## Calculated change in volume per atom and gap between filled and empty levels for point defects in crystals that contain oxygen

We have now calculated the change in volume per atom and gap between filled and empty levels for 9 point defects in crystals that contain oxygen, using r2SCAN in the unnamed plane-wave code, and the results are collected in the table.

```
crystal    crystal structure                      defect  change in volume (%)  gap between filled and empty levels (eV)
LaCuO2                  R-3m   S-doped, cell of 32 atoms                 3.067                                       2.6
ScTaO4                  P2/c                      25% Ir                -0.575                                       0.2
HfO2                  P2_1/c  Mo-doped, cell of 24 atoms                -0.904                                       1.8
CaTa4O11              P6_322  Nb-doped, cell of 32 atoms                 0.051                                       3.8
ZrO2                  rutile  Hf-doped, cell of 24 atoms                -0.295                                       4.2
MgZnGe2O6                 R3   H-doped, cell of 40 atoms                 1.216                                       0.0
SiGe3O8                   C2  Al-doped, cell of 24 atoms                 2.156                                       0.2
GaInO3              P6_3/mmc                      25% Pb                 3.181                                       0.0
CaGe2O5                  P-1                       5% Se                 4.944                                       2.8
```

As far as this table goes, the change in volume per atom and the gap between filled and empty levels look unrelated.